## Comparing crystals of three elements by band gaps

Below you will find 17 crystals of three elements. Their band gaps were calculated with HSE06@PBE, and GPAW was the program used. The structures used here were relaxed beforehand with a different method, rev-vdW-DF2. Strictly speaking, the mean atomic mass is not a result of these calculations but a value that follows from the formula.

\begin{tabular}{lrrr}
\hline
crystal & structure & mean atomic mass (u) & band gap (eV) \\
\hline
SrGeCl4 & P4/nmm & 50.3 & 4.1 \\
Sn3SO6 & Cmcm & 48.4 & 3.4 \\
CdSnBr4 & C2/m & 91.8 & 3.0 \\
Ca3SnI8 & P3m1 & 104.5 & 2.7 \\
B6PN5 & R32 & 13.8 & 2.6 \\
SnPbO2 & Pma2 & 89.5 & 2.3 \\
Sn3PbO4 & Cm & 78.4 & 2.1 \\
PtBrCl & Cc & 103.5 & 2.1 \\
MgGeO2 & Pnma & 32.2 & 2.0 \\
B6SbN5 & R32 & 21.4 & 1.4 \\
AlB3P4 & Pmm2 & 22.9 & 1.3 \\
W3TeS5 & Cm & 93.3 & 1.3 \\
Ge2BrN & Pmn2\_1 & 59.8 & 1.3 \\
Mo2Se3S & P3m1 & 76.8 & 1.2 \\
PdPtS4 & P2\_1/c & 71.6 & 1.1 \\
Sn6SeO5 & Amm2 & 72.6 & 0.7 \\
Ge4Te3S & Pm & 88.2 & 0.6 \\
\hline
\end{tabular}

It is worth checking whether mean atomic mass and band gap are related. For these crystals, no clear link can be seen. Look at CdSnBr4 next to W3TeS5. Both have about the same mean atomic mass (91.8 u against 93.3 u), but the band gap is 3.0 eV for CdSnBr4 and 1.3 eV for W3TeS5. Looking down the column, SrGeCl4 has the largest band gap in the table (4.1 eV), while Ge4Te3S has the smallest (0.6 eV).